For 12 crystals of three elements, the table gives the volume per atom, formation energy and density of states near the Fermi level obtained from PBEsol calculations in VASP.

```
crystal            volume per atom (Å³)  formation energy (eV/atom)  DOS within 0.2 eV of the Fermi level (states/eV per atom)
Al2B3Sb5 (R3m)                   22.092                       0.351                                                      0.102
TaCu6W (P4/mmm)                  13.124                       0.331                                                      0.569
SiSnAs2 (I-42d)                  23.213                       0.091                                                      0.132
Zn4InAs3 (P4/mmm)                20.235                      -0.027                                                      0.173
ZnCu6Ge (P-6m2)                  11.995                      -0.056                                                      0.303
Li2AlIn (Heusler)                16.816                      -0.192                                                      0.294
CoNi2Ge6 (Immm)                  14.901                      -0.235                                                      0.357
Pt2PbO3 (Cmmm)                   15.097                      -0.335                                                      0.476
NiPdSn2 (P2_1/m)                 17.717                      -0.407                                                      0.312
FeMoB2 (Pmc2_1)                   9.099                      -0.436                                                      0.629
HfSiSe4 (P-4m2)                  22.061                      -0.514                                                      0.165
NbReSi (P-62m)                   14.670                      -0.556                                                      0.688
```

- The highest density of states near the Fermi level in the table belongs to NbReSi (0.688 states/eV per atom), the lowest to Al2B3Sb5 (0.102 states/eV per atom).
- Taken over the whole table, a smaller volume per atom is mostly found together with a higher density of states near the Fermi level.
- An exception is Pt2PbO3 against ZnCu6Ge: Pt2PbO3 has the higher density of states near the Fermi level of the two (0.476 states/eV per atom against 0.303 states/eV per atom), yet its volume per atom of 15.097 Å³ is larger than that of ZnCu6Ge (11.995 Å³).